Density, lattice parameter a and formation energy in crystals with the wurtzite structure

This entry lists 7 crystals with the wurtzite structure together with their density, lattice parameter a and formation energy, which I obtained from HSE06 calculations in VASP. I did not calculate the mean atomic mass. It comes from the chemical formula alone.

```
crystal  mean atomic mass (u)  density (g/cm³)  a (Å)  formation energy (eV/atom)
MgS                     28.18             2.07   4.03                       −1.56
ZrS                     61.64             4.78   3.51                       −1.21
ZnS                     48.72             4.05   3.84                       −0.94
CdS                     72.23             4.69   4.17                       −0.75
InAs                    94.87             5.54   4.31                       −0.37
InSb                   118.29             5.61   4.62                       −0.22
HgS                    116.33             7.40   4.20                       −0.21
```

As a rule, a higher mean atomic mass goes with a larger lattice parameter a in this table. Compare ZrS with MgS: the first has the higher mean atomic mass (61.64 u against 28.18 u) and still the smaller lattice parameter a (3.51 Å against 4.03 Å). The lattice parameter a ranges from 3.51 Å for ZrS to 4.62 Å for InSb.